## Densities of states near the Fermi level of crystals that contain boron

We calculated the densities of states near the Fermi level of 9 crystals that contain boron with PBE+D3(BJ), using VASP. The results are collected in the table. The column for mean atomic mass came from the formula alone, not from the calculations.

| crystal | DOS within 0.2 eV of the Fermi level (states/eV per atom) | mean atomic mass (u) |
|---|---|---|
| B2TeS2 (P-3m1) | 0.28 | 42.7 |
| AlB3Sb4 (Imm2) | 0.28 | 68.3 |
| InBPN (P3m1) | 0.23 | 42.7 |
| InB3AsN3 (Pmm2) | 0.20 | 33.0 |
| ScB3N4 (Imm2) | 0.19 | 16.7 |
| GaB3AsN3 (Pmm2) | 0.17 | 27.4 |
| Al2B2SbN3 (R3m) | 0.11 | 29.9 |
| AlB3PN3 (P3m1) | 0.09 | 16.6 |
| Al2B2SbN3 (P3m1) | 0.09 | 29.9 |

We split the table into the 4 crystals that contain aluminium and the rest. Their mean densities of states near the Fermi level were 0.14 states/eV per atom and 0.21 states/eV per atom. There was a general trend in the table for the mean atomic mass to be higher when the density of states near the Fermi level was higher. The trend did not hold for ScB3N4 and Al2B2SbN3 (P3m1): ScB3N4 had the higher density of states near the Fermi level (0.19 states/eV per atom, against 0.09 states/eV per atom for Al2B2SbN3 (P3m1)), but its mean atomic mass, 16.7 u, was lower than that of Al2B2SbN3 (P3m1), 29.9 u. It was not shown by these calculations that all the crystals can be made. Some of them are only on paper.